# Computed mean nearest-neighbour distance and formation energy of crystals that contain titanium

Each row of the table is one of 10 crystals that contain titanium, and the columns give the mean nearest-neighbour distance and formation energy. All values come from calculations with r2SCAN, run in VASP 6.6.1.

```
crystal                mean nearest-neighbour distance (Å)  formation energy (eV/atom)
TiSi2SnO8 (C2)                                        1.66                       −2.68
Ti2CN (Cmmm)                                          2.13                       −1.55
TiMoSe4 (Imma)                                        2.55                       −0.82
TiRuTe (half-Heusler)                                 2.64                       −0.69
TiPdPt2Si4 (Pm)                                       2.45                       −0.58
Ti3Al2Mo3C4 (P3m1)                                    2.22                       −0.55
Ti3WSi2Ge2 (Pmm2)                                     2.63                       −0.32
TiNbMo2Si8 (Pm)                                       2.53                       −0.25
MgTi2Ga (I-4m2)                                       2.77                       −0.10
TiCd (P4/nmm)                                         2.86                       −0.08
```

Of all crystals in the table, TiCd has the highest formation energy (−0.08 eV/atom) and TiSi2SnO8 the lowest (−2.68 eV/atom). In most cases, a crystal whose mean nearest-neighbour distance is larger also has a formation energy that is higher, although there are exceptions.

TiMoSe4 and Ti3Al2Mo3C4 go against this tendency. The mean nearest-neighbour distance of TiMoSe4 (2.55 Å) is larger than that of Ti3Al2Mo3C4 (2.22 Å), yet its formation energy (−0.82 eV/atom) is lower than the formation energy of Ti3Al2Mo3C4 (−0.55 eV/atom). Likewise, TiRuTe has a larger mean nearest-neighbour distance than TiNbMo2Si8 (2.64 Å and 2.53 Å), yet the formation energy of TiRuTe (−0.69 eV/atom) is lower than the formation energy of TiNbMo2Si8 (−0.25 eV/atom).